Table of density and mean nearest-neighbour distance for crystals of space group Pm

With VASP, the density and mean nearest-neighbour distance were computed at the PBE+D3(BJ) level for 9 crystals of space group Pm, which are collected in the following table.

\begin{tabular}{lrr}
\hline
crystal & density (g/cm³) & mean nearest-neighbour distance (Å) \\
\hline
Sb4Te4SeS & 6.320 & 2.898 \\
In4Te2SeS & 5.364 & 2.672 \\
Sn4Te2SeS5 & 5.317 & 2.668 \\
TiSnTe2S2 & 5.330 & 2.568 \\
VInP2Br2 & 5.088 & 2.505 \\
Al2Ga2BiAs3 & 5.207 & 2.494 \\
Al2Ga2In4Se5S3 & 4.600 & 2.462 \\
ZrTiS6 & 3.611 & 2.294 \\
Al3B5As8 & 4.451 & 2.111 \\
\hline
\end{tabular}

Among the listed crystals, the density of Sb4Te4SeS is highest and that of ZrTiS6 is lowest, with 6.320 g/cm³ and 3.611 g/cm³ respectively. A tendency is seen for the density to be higher where the mean nearest-neighbour distance is larger. Against this tendency, the density of Sn4Te2SeS5 (5.317 g/cm³) is lower than that of TiSnTe2S2 (5.330 g/cm³), even though the mean nearest-neighbour distance of Sn4Te2SeS5 (2.668 Å) is larger than that of TiSnTe2S2 (2.568 Å). When the table is divided into the 4 crystals that contain tellurium and the rest, mean values of the density of 5.583 g/cm³ and 4.591 g/cm³ are found.

Calculations like these leave open whether all of the crystals can be made, and some of them exist only on paper.